### Calculated volume per atom and density of crystals of the CsCl type

The volume per atom and density in this table rest on calculations with PBE+SOC in the unnamed code and cover 13 crystals of the CsCl type. The mean atomic mass listed here derives from the formula and needs no calculation.

| crystal | volume per atom (Å³) | mean atomic mass (u) | density (g/cm³) |
|---|---|---|---|
| PbTe | 32.1 | 167.40 | 8.67 |
| TlBr | 33.0 | 142.14 | 7.16 |
| RbIr | 29.0 | 138.84 | 7.94 |
| ZnAu | 16.1 | 131.18 | 13.56 |
| CsI | 50.8 | 129.91 | 4.24 |
| OsSi | 13.0 | 109.16 | 13.97 |
| NaIr | 17.1 | 107.61 | 10.47 |
| CsBr | 42.2 | 106.41 | 4.19 |
| CuPd | 13.7 | 84.98 | 10.30 |
| RbBr | 36.9 | 82.69 | 3.73 |
| RuSi | 12.7 | 64.58 | 8.43 |
| KBr | 33.1 | 59.50 | 2.99 |
| KZn | 37.3 | 52.24 | 2.33 |

The table shows a tendency for the volume per atom to be smaller when the density is higher. Against the trend, the volume per atom of ZnAu is larger than that of RuSi, 16.1 Å³ against 12.7 Å³, although its density is higher, 13.56 g/cm³ against 8.43 g/cm³. In ZnAu each atom takes up more room than in RuSi, but the atoms of ZnAu are heavier on average (131.18 u against 64.58 u). This makes ZnAu the denser crystal.